This table covers 9 crystals that contain selenium. For each crystal it gives the shear modulus and Poisson's ratio. The values come from calculations with SevenNet-0 in SevenNet 0.13.0.

\begin{tabular}{lrr}
\hline
crystal & shear modulus (GPa) & Poisson's ratio \\
\hline
Pb3SeS2 (P-3m1) & 22 & 0.300 \\
Mg5Se2S3 (Cm) & 20 & 0.328 \\
Zn4Se3S (P-43m) & 24 & 0.328 \\
MnCdSe2 (I4\_1/amd) & 29 & 0.330 \\
HfTiSe4 (Pc) & 22 & 0.344 \\
Ga2GeSe (I-42d) & 12 & 0.357 \\
Cd3HgSe2S2 (P3m1) & 13 & 0.368 \\
Cd3TeSeS (P3m1) & 12 & 0.370 \\
GaInAg2Se4 (P222\_1) & 11 & 0.381 \\
\hline
\end{tabular}

No crystal in the table has a Poisson's ratio above that of GaInAg2Se4, which is 0.381. No crystal has one below that of Pb3SeS2, which is 0.300. Compare the Poisson's ratio with the shear modulus. Where the Poisson's ratio is higher, the shear modulus tends to be lower. An exception is MnCdSe2. Its Poisson's ratio of 0.330 is higher than the 0.300 of Pb3SeS2. Its shear modulus of 29 GPa is higher than the 22 GPa of Pb3SeS2. The Poisson's ratio of Mg5Se2S3 is 0.328, close to the 0.330 of MnCdSe2. Yet the shear modulus of Mg5Se2S3 is 20 GPa, while that of MnCdSe2 is 29 GPa.

Calculations of this kind do not show whether all of these crystals can be made. Some of them exist only on paper.